## Calculated longitudinal speed of sound and shear modulus of crystals that contain zirconium

The table lists longitudinal speed of sound and shear modulus for 12 crystals that contain zirconium, calculated with PET-OMat-S in UPET 0.3.1. Mean atomic masses come from the formulas, not from the calculations.

| crystal | structure | longitudinal speed of sound (km/s) | mean atomic mass (u) | shear modulus (GPa) |
|---|---|---|---|---|
| ZrTa3C4 | C2/m | 6.613 | 85 | 185.3 |
| ZrV2C3 | I4/mmm | 8.605 | 38 | 155.4 |
| ZrTi4N5 | R-3m | 8.920 | 35 | 148.2 |
| ZrHf4N5 | Immm | 5.893 | 88 | 134.3 |
| Zr4NbN5 | Immm | 7.445 | 53 | 119.3 |
| ZrWO4 | Pc | 6.541 | 57 | 95.3 |
| Zr8N5 | P-4m2 | 6.354 | 62 | 82.7 |
| Zr5HfN8 | R-3m | 6.778 | 53 | 76.8 |
| Ca2ZrPtO6 | C2/m | 5.970 | 46 | 63.6 |
| ScZr3N | Cmcm | 5.429 | 67 | 52.3 |
| SrZrAl8 | C2/m | 5.609 | 39 | 28.4 |
| ZrTa | Cmmm | 3.538 | 136 | 14.2 |

The highest longitudinal speed of sound belongs to ZrTi4N5 (8.920 km/s), the lowest to ZrTa (3.538 km/s). Crystals with a higher shear modulus mostly have a higher longitudinal speed of sound as well. ZrHf4N5 does not fit this trend. Its shear modulus is higher than that of Zr5HfN8 (134.3 GPa against 76.8 GPa), yet its longitudinal speed of sound is lower (5.893 km/s against 6.778 km/s).